Change in volume per atom and distance to the site's neighbours of point defects in crystals that contain palladium: calculated values

The values in the table are the change in volume per atom and distance to the site's neighbours of 9 point defects in crystals that contain palladium, each calculated with SevenNet-0 in SevenNet.

| crystal | crystal structure | defect | change in volume (%) | mean distance to neighbours (Å) |
|---|---|---|---|---|
| PdTe | NiAs type | Au-doped, cell of 32 atoms | 0.915 | 2.95 |
| Li3Al2Pd3 | Pmm2 | Ag-doped, cell of 32 atoms | 0.747 | 2.77 |
| ZrTi2PdSi4 | Pm | 6.25% Ge | 0.536 | 2.66 |
| Fe2Pd3Pt3 | P4mm | 12.5% Cu | 0.023 | 2.77 |
| FePd3 | Cu3Au type | Cr-doped, cell of 32 atoms | −0.138 | 2.76 |
| Fe2Ni2PdPt3 | Cmmm | 12.5% Co | −0.153 | 2.68 |
| Ag2PdO2 | Immm | Li-doped, cell of 35 atoms | −0.978 | 2.08 |
| K2PdCl6 | Fm-3m | 4.17% S | −1.005 | 2.23 |
| PdGe | Pnma | 25% Si | −2.921 | 2.62 |

The distance to the site's neighbours and the change in volume per atom tended to go up together in this table. The tendency did not hold for Cr-doped FePd3 and ZrTi2PdSi4 with 6.25% Ge. Although Cr-doped FePd3 had the larger distance to the site's neighbours, 2.76 Å against 2.66 Å, its change in volume per atom was smaller (−0.138 % against 0.536 %). No crystal in the table exceeded the change in volume per atom of Au-doped PdTe, which came to 0.915 %, and none fell below the −2.921 % of PdGe with 25% Si.